**Values of density and elastic constant C11 calculated for crystals of three elements**

The 16 crystals of three elements in the table were treated with rigid-ion Morse in LAMMPS, and their density and elastic constant C11 are given as calculated.

```
crystal	structure	density (g/cm³)	C11 (GPa)
Mg3ZnO4	P3m1	3.513	176.6
TiSiO4	I-4m2	3.807	341.0
SrMgO2	P4/mmm	4.273	164.8
Ca2ZnO3	P-3m1	4.444	178.7
Mg3Zn4O7	R3m	4.470	206.2
CaZn3O4	P-43m	4.749	139.7
BaCaO2	P-6m2	5.150	110.0
Mg4Zn3O7	R-3m	5.159	321.6
ZnSiO3	R-3	5.180	378.8
SrZnO2	P4/mmm	5.514	159.8
Zr4TiO10	R-3m	5.861	456.2
Ba4SrO5	I4/m	5.940	126.7
Ba3SnO5	I4/mcm	6.028	81.2
CaZn3O4	R-3m	6.163	263.9
Ba2SnO4	I4/mmm	6.631	188.1
CoSnO3	R3c	6.668	298.9
```

The density and the elastic constant C11 show no clear relation in this table. Splitting the table into the 3 crystals that contain tin and the rest gives a mean density of 6.442 g/cm³ for the first group and 4.940 g/cm³ for the second.